The following table holds calculated change in volume per atom and distance to the site's neighbours for 12 point defects in crystals that contain tin. The unnamed code was used with PBEsol for all of them.

| crystal | crystal structure | defect | change in volume (%) | mean distance to neighbours (Å) |
|---|---|---|---|---|
| Cd3Cu2Sn3O8 | C2 | Al-doped, cell of 32 atoms | −0.3 | 1.8129 |
| MgSnO2 | P2_1/m | Ga-doped, cell of 32 atoms | −1.0 | 1.9993 |
| Ba2TiSnO6 | Amm2 | As-doped, cell of 30 atoms | 5.6 | 2.4236 |
| Cu2ZnSnS4 | I-42m | Cd-doped, cell of 40 atoms | 2.5 | 2.5009 |
| Ag2HgSnTe2Se2 | Fmm2 | In-doped, cell of 32 atoms | −0.4 | 2.6997 |
| LaNiAuSn2 | Cmme | Sb-doped, cell of 30 atoms | 0.0 | 2.7245 |
| Ag2HgSnSe2S2 | C2 | Te-doped, cell of 32 atoms | 1.1 | 2.7565 |
| AgPd2Sn | P4/mmm | Pt-doped, cell of 32 atoms | 0.1 | 2.8194 |
| CdAg2SnSeS3 | Cm | Pb-doped, cell of 32 atoms | 2.5 | 2.8361 |
| Ti5Sn3 | P6_3/mcm | Sb-doped, cell of 32 atoms | −0.1 | 2.8893 |
| Ge4Sn2Te3Se3 | Cm | 16.7% Sb | −1.2 | 2.9259 |
| TiSnSe | P3m1 | 25% In | −0.2 | 3.1947 |

TiSnSe with 25% In has the largest distance to the site's neighbours, with 3.1947 Å. Al-doped Cd3Cu2Sn3O8 has the smallest, with 1.8129 Å. There is no clear link between the distance to the site's neighbours and the change in volume per atom in this set. Take the 3 crystals that contain oxygen. Their distances to the site's neighbours average 2.0786 Å. The remaining crystals average 2.8163 Å.